Listed are 12 crystals of two elements together with their volume per atom and density. The numbers come from calculations with PBE, run in the unnamed code. No calculation is behind the mean atomic mass. It is fixed by the composition given in the formula.

```
crystal	mean atomic mass (u)	volume per atom (Å³)	density (g/cm³)
GaN (Cm)	41.9	11.76	5.9
Si8N (P4/mmm)	26.5	16.25	2.7
ScSi2 (P6/mmm)	33.7	16.94	3.3
Ag2Pt (cubic Laves)	136.9	17.58	12.9
Si5Ge (P3m1)	35.5	20.96	2.8
Si5P3 (P-3m1)	29.2	22.55	2.1
La3N2 (Cmmm)	88.9	26.02	5.7
CdS (zinc blende)	72.2	26.02	4.6
Cd2Te3 (P-3m1)	121.5	29.76	6.8
NaCl (zinc blende)	29.2	30.57	1.6
Ba3B2 (Pm-3m)	86.7	36.55	3.9
Ca2I (cubic Laves)	69.0	42.49	2.7
```

The highest density in the table belongs to Ag2Pt, at 12.9 g/cm³. At the other end, NaCl has the lowest density, at 1.6 g/cm³. As a rough rule in this set, the higher the mean atomic mass, the higher the density, with some pairs breaking the pattern. Compare Ba3B2 with GaN. The mean atomic mass is 86.7 u for Ba3B2 and 41.9 u for GaN, so Ba3B2 has the higher mean atomic mass. Even so, its density is lower: 3.9 g/cm³ against 5.9 g/cm³. The volume per atom of Ba3B2 is 36.55 Å³, that of GaN only 11.76 Å³. This is why Ba3B2 ends up less dense although its atoms are heavier, since density is mass per atom over volume per atom. There is also an exception in Ca2I relative to ScSi2. Its mean atomic mass of 69.0 u is higher than the 33.7 u of ScSi2, but its density of 2.7 g/cm³ is lower than ScSi2's 3.3 g/cm³. For Ca2I against ScSi2, the heavier atoms are outweighed by the larger volume per atom: 42.49 Å³ for Ca2I and 16.94 Å³ for ScSi2. Since density is mean atomic mass divided by volume per atom, Ca2I is the less dense crystal. The 4 crystals that contain silicon have a mean density of 2.7 g/cm³. The others average 5.5 g/cm³.